The following table covers 7 crystals that contain magnesium. Their mean nearest-neighbour distance, bulk modulus and shear modulus are not measured values but results of GFN1-xTB calculations that I carried out with tblite 0.8.0.

| crystal | mean nearest-neighbour distance (Å) | bulk modulus (GPa) | shear modulus (GPa) |
|---|---|---|---|
| MgGa2O4 (Imma) | 1.923 | 119.64 | 57.5 |
| MgGa2O4 (R3m) | 1.947 | 110.99 | 45.5 |
| MgGa2O4 (spinel) | 2.008 | 104.65 | 38.3 |
| MgGa4CdO8 (R3m) | 1.968 | 98.50 | 33.1 |
| MgZnGa4O8 (F-43m) | 2.039 | 96.44 | 37.7 |
| MgGa4CdO8 (F-43m) | 2.048 | 92.17 | 31.1 |
| MgAg6Cl8 (Fm-3m) | 2.608 | 56.41 | 12.7 |

Where one crystal has a higher shear modulus than another, its bulk modulus is in most cases higher too. The tendency does not hold for MgZnGa4O8 and MgGa4CdO8 (R3m). The shear modulus is 37.7 GPa for MgZnGa4O8 and 33.1 GPa for MgGa4CdO8 (R3m), so it is higher for MgZnGa4O8, whereas the bulk modulus of MgZnGa4O8 (96.44 GPa) is lower than that of MgGa4CdO8 (R3m) (98.50 GPa).

Whether each of these crystals can actually be made is not shown by such calculations. Some are known only on paper.